For 9 crystals of space group P4/nmm, the elastic constant C13, mean nearest-neighbour distance and shear modulus listed in the table are results of calculations carried out with VASP at the r2SCAN level.

```
crystal  C13 (GPa)  mean nearest-neighbour distance (Å)  shear modulus (GPa)
ThPb2           33                                3.244                15.88
ZrSiS           79                                2.611                94.43
BaMgSi          23                                3.027                25.85
ZrSiSe          64                                2.697                58.81
WO3             94                                1.829                98.70
ThBrN           27                                2.678                28.81
ThSbTe          48                                3.242                35.87
ZrAg            95                                2.908                51.16
KMgBi           12                                3.217                14.30
```

On the whole, the elastic constant C13 and the shear modulus rise together: where the elastic constant C13 is higher, the shear modulus is usually higher too. A counterexample is provided by ZrAg, whose elastic constant C13 is higher than that of ZrSiS (95 GPa against 79 GPa) while its shear modulus is lower (51.16 GPa against 94.43 GPa). KMgBi has the lowest elastic constant C13 in the table, 12 GPa, whereas that of ZrAg, 95 GPa, is the highest. With almost matching elastic constants C13 of 94 GPa and 95 GPa, WO3 and ZrAg nonetheless differ distinctly in shear modulus (98.70 GPa versus 51.16 GPa).